The table below lists the density and volume per atom of 15 crystals that contain zirconium, calculated with RPBE in SIESTA 5.4.2. No calculation was needed for the mean atomic mass, which followed from the formula.

| crystal | structure | density (g/cm³) | mean atomic mass (u) | volume per atom (Å³) |
|---|---|---|---|---|
| Zr2NiPt | P4/mmm | 10.0 | 109 | 18.04 |
| ZrTiO4 | Pmc2_1 | 2.9 | 34 | 19.25 |
| ZrSnPb2O6 | P4mm | 7.9 | 72 | 15.06 |
| ZrO2 | I4_1/amd | 4.6 | 41 | 14.90 |
| ZrWGe | Ima2 | 10.7 | 116 | 18.02 |
| ZrCrF6 | Fm-3m | 3.0 | 32 | 18.07 |
| Ba2ZrHfO6 | Fm-3m | 6.9 | 64 | 15.40 |
| Sr3ZrTi2O9 | Cmmm | 4.9 | 40 | 13.32 |
| ZrV3Si4 | Pm | 5.0 | 45 | 14.73 |
| ZrTiPb2O6 | P4mm | 7.2 | 65 | 15.02 |
| ZrSi2O6 | C2 | 2.7 | 27 | 16.38 |
| BaZrO3 | cubic perovskite | 5.9 | 55 | 15.47 |
| ZrCoF6 | Fm-3m | 3.2 | 33 | 17.40 |
| ZrHfSi2O8 | Immm | 5.9 | 38 | 10.67 |
| ZrNbSi2 | Pmmm | 5.8 | 60 | 17.29 |

Across these crystals, the density gave no useful indication of the volume per atom. Density was obtained as the mean atomic mass divided by the volume per atom. With mass in u and volume in Å³, the quotient was multiplied by 1.6605 to give g/cm³. ZrHfSi2O8 and ZrNbSi2 had nearly the same density (5.9 g/cm³ and 5.8 g/cm³) but clearly different volume per atom: 10.67 Å³ against 17.29 Å³.